The table below gives the maximum atomic spin moment and distance to the site's neighbours of 14 iron-doped crystals, all calculated with PBE+D3(BJ) in VASP.

| crystal | crystal structure | defect | max. spin moment of an atom (μB) | mean distance to neighbours (Å) |
|---|---|---|---|---|
| WMo2S6 | Cm | Fe-doped, cell of 27 atoms | 1.077 | 2.29 |
| VWS4 | P-6m2 | Fe-doped, cell of 24 atoms | 1.315 | 2.32 |
| MoS2 | P6_3/mmc | Fe-doped, cell of 24 atoms | 1.754 | 2.32 |
| WMo3S8 | Imm2 | Fe-doped, cell of 24 atoms | 1.756 | 2.32 |
| WMoS4 | P-3m1 | Fe-doped, cell of 48 atoms | 1.758 | 2.32 |
| WS2 | P6_3/mmc | Fe-doped, cell of 24 atoms | 1.743 | 2.33 |
| TaWS4 | P-6m2 | Fe-doped, cell of 24 atoms | 1.413 | 2.34 |
| NbWSe2S2 | P3m1 | Fe-doped, cell of 24 atoms | 1.515 | 2.41 |
| NbMoSe2S2 | P-6m2 | Fe-doped, cell of 24 atoms | 1.097 | 2.43 |
| Mo2Se3S | P3m1 | Fe-doped, cell of 24 atoms | 1.859 | 2.45 |
| MoSe2 | P6_3/mmc | Fe-doped, cell of 24 atoms | 1.911 | 2.45 |
| WMoSe4 | P-6m2 | Fe-doped, cell of 24 atoms | 1.920 | 2.45 |
| WMo3Se8 | Pmm2 | Fe-doped, cell of 24 atoms | 1.894 | 2.46 |
| GaInTe2 | P-6m2 | Fe-doped, cell of 32 atoms | 2.846 | 2.53 |

On the whole, crystals with a larger distance to the site's neighbours also have a larger maximum atomic spin moment, though not without exceptions. Take Fe-doped NbMoSe2S2 and Fe-doped WMo3S8, which do not fit: the distance to the site's neighbours of Fe-doped NbMoSe2S2 is larger (2.43 Å, against 2.32 Å for Fe-doped WMo3S8), whilst its maximum atomic spin moment is smaller (1.097 μB, against 1.756 μB). There's a further case with Fe-doped NbWSe2S2 and Fe-doped WMoS4. Of the two, Fe-doped NbWSe2S2 has the larger distance to the site's neighbours, 2.41 Å compared with 2.32 Å, but its maximum atomic spin moment of 1.515 μB is smaller than the 1.758 μB of Fe-doped WMoS4. The mean distance to the site's neighbours is 2.35 Å for the 10 crystals that contain sulfur and 2.47 Å for all the others. The distance to the site's neighbours ranges from 2.29 Å for Fe-doped WMo2S6 up to 2.53 Å for Fe-doped GaInTe2.